We consider 10 crystals that contain yttrium. Their band gap, density and volume per atom were calculated with ABINIT at the PBE level and are listed below. The mean atomic mass follows from the formula and is therefore not a calculated result.

```
crystal   structure  band gap (eV)  density (g/cm³)  mean atomic mass (u)  volume per atom (Å³)
NaYO2          R-3m            4.2            4.199                    36                 14.23
LaYAl4        F-43m            0.0            4.320                    56                 21.51
YAl3N4        Pm-3m            1.4            4.437                    28                 10.57
YB2          P6/mmm            0.0            5.058                    37                 12.09
YAlO3          R-3c            5.1            5.271                    33                 10.33
YSc2InN4      I-4m2            0.8            5.691                    44                 12.75
YSe       rock salt            0.0            5.804                    84                 24.01
YNb              Cm            0.0            6.123                    91                 24.65
YAu       CsCl type            0.0           10.145                   143                 23.40
LuYCuOs       F-43m            0.0           10.916                   129                 19.69
```

YNb shows the largest volume per atom in the table (24.65 Å³), while the smallest belongs to YAlO3 (10.33 Å³). On the whole, the crystals with the higher mean atomic mass are also those with the larger volume per atom. Compare YAu with YNb. The mean atomic mass is higher for YAu (143 u, against 91 u), while the volume per atom of YAu is smaller (23.40 Å³, against 24.65 Å³). The band gaps obtained with PBE should be read with the understanding that they are usually smaller than measured ones.